**Maximum shift of a host atom, defect formation energy and maximum gap near the Fermi level calculated for point defects in crystals that contain bromine**

All values of maximum shift of a host atom, defect formation energy and maximum gap near the Fermi level in this table come from PBE calculations performed with GPAW on 9 point defects in crystals that contain bromine.

```
crystal     crystal structure                                                                      defect  max. shift of a host atom (Å)  defect formation energy (eV)  max. gap near the Fermi level (eV)
SrCaBr4                  R-3m                                                Sr vacancy, cell of 23 atoms                           0.13                         7.962                                 4.0
K2PtBr4                P4/mmm       Pt vacancy, +2.4% biaxial strain in the (001) plane, cell of 27 atoms                           0.43                         2.016                                 1.5
LiBr                   I4/mmm  Li-on-Br antisite, +2% biaxial strain in the (001) plane, cell of 32 atoms                           0.70                         7.839                                 3.0
CsAuBr3                I4/mmm                                  Au vacancy (2-fold site), cell of 29 atoms                           0.43                         1.237                                 1.2
CdBr2                       –                                         Br vacancy, sheet, cell of 35 atoms                           0.15                         2.976                                 2.4
NaBr                     R-3m  Na interstitial, +1.5% biaxial strain in the (111) plane, cell of 33 atoms                           0.52                         5.169                                 3.9
Cs2InAgBr6              Fm-3m                                            H interstitial, cell of 31 atoms                           0.72                         0.894                                 0.5
KInBr2                  P-3m1                                          In-on-K antisite, cell of 36 atoms                           0.03                         2.147                                 2.5
LiCrAsBr                 P3m1                                                Cr vacancy, cell of 35 atoms                           0.16                         0.862                                 0.2
```

Comparing the maximum gap near the Fermi level with the maximum shift of a host atom across the table reveals no systematic trend. At the upper end of the range of maximum shift of a host atom lies the H interstitial in Cs2InAgBr6 with 0.72 Å, and at the lower end the In-on-K antisite in KInBr2 with 0.03 Å. The defects are neutral, and their energies refer to atoms exchanged with the pure elements.